For 10 crystals that contain tantalum we calculated the mean nearest-neighbour distance and formation energy with WC, using Quantum ESPRESSO, and the results are collected in the table below. The mean atomic mass is not a result of the calculations but follows directly from the formula.

| crystal | mean atomic mass (u) | mean nearest-neighbour distance (Å) | formation energy (eV/atom) |
|---|---|---|---|
| TaFeSb (half-Heusler) | 119.5 | 2.5530 | −0.3294 |
| TaIr3 (Cu3Au type) | 189.4 | 2.7523 | −0.6859 |
| TaNbP2 (Imm2) | 84.0 | 2.5188 | −1.0518 |
| TaSi2 (P6_222) | 79.0 | 2.5731 | −0.5411 |
| TaRuPb2O6 (P4/mmm) | 79.2 | 2.1200 | −1.6592 |
| TaNbBi2 (Imm2) | 173.0 | 2.8553 | 0.3793 |
| TaRuC2 (P-6) | 76.5 | 2.0917 | 0.3731 |
| TaVC2 (P-6) | 64.0 | 2.0628 | −0.0466 |
| TaV2 (cubic Laves) | 94.3 | 2.6408 | −0.1107 |
| TaSi2 (P6_422) | 79.0 | 2.5731 | −0.5411 |

Sorting the crystals by formation energy gives no clear ordering of the mean atomic mass. TaNbBi2 and TaRuC2 differ little in formation energy, at 0.3793 eV/atom and 0.3731 eV/atom, but clearly in mean atomic mass, at 173.0 u and 76.5 u. Of all the crystals listed, TaNbBi2 has the highest formation energy (0.3793 eV/atom) and TaRuPb2O6 the lowest (−1.6592 eV/atom).